**Calculated values: minimum direct gap, formation energy and mean nearest-neighbour distance of crystals that contain indium**

For 14 crystals that contain indium, the minimum direct gap, formation energy and mean nearest-neighbour distance given below were calculated with PBEsol using VASP.

| crystal | minimum direct gap (eV) | formation energy (eV/atom) | mean nearest-neighbour distance (Å) |
|---|---|---|---|
| ThIn4C4 (I4/m) | 0.60 | 0.72 | 2.271 |
| GaIn2P3 (Imm2) | 0.81 | -0.26 | 2.420 |
| LaIn2N3 (P-3m1) | 0.94 | -0.36 | 2.408 |
| Ga3In5Se8 (C2) | 0.61 | -0.40 | 2.636 |
| Ga3InN4 (Amm2) | 0.78 | -0.42 | 1.968 |
| Al3InAs3N (Cm) | 0.53 | -0.45 | 2.164 |
| In2Au2S3O3 (C2) | 0.88 | -0.54 | 2.085 |
| YAlIn2N4 (I-4m2) | 0.23 | -0.59 | 2.161 |
| Rb2ScInSe4 (I-42m) | 2.24 | -1.17 | 2.800 |
| Y2InN3 (Immm) | 1.56 | -1.20 | 2.385 |
| Cs2LiInCl6 (P4/mmm) | 1.27 | -1.65 | 2.692 |
| RbKNaInCl6 (F-43m) | 3.14 | -1.65 | 2.753 |
| TaInSi2O8 (I-4m2) | 3.98 | -2.61 | 1.712 |
| RbHf2InO6 (P4/mmm) | 1.61 | -2.62 | 2.148 |

A larger minimum direct gap tends to go with a lower formation energy, although not in every case. GaIn2P3 has a larger minimum direct gap than YAlIn2N4 (0.81 eV against 0.23 eV), yet its formation energy is higher, at -0.26 eV/atom against -0.59 eV/atom. The minimum direct gap ranges from 0.23 eV for YAlIn2N4 to 3.98 eV for TaInSi2O8.